### Crystals of space group Pm compared by Poisson's ratio and band gap

The table below lists 7 crystals of space group Pm with their Poisson's ratio and band gap, all calculated with rVV10 in the unnamed plane-wave code.

```
crystal     Poisson's ratio  band gap (eV)
ZrTiP2Cl2             0.258          1.433
Al4Si4TeS3            0.265          1.270
Al4Si4Te3S            0.254          0.909
InBiTeS2              0.320          0.465
BiSb3Se4S2            0.249          0.000
ZrTiSe6               0.286          0.000
ZrTiSe5S              0.268          0.000
```

In this table there is no clear relation between the Poisson's ratio and the band gap.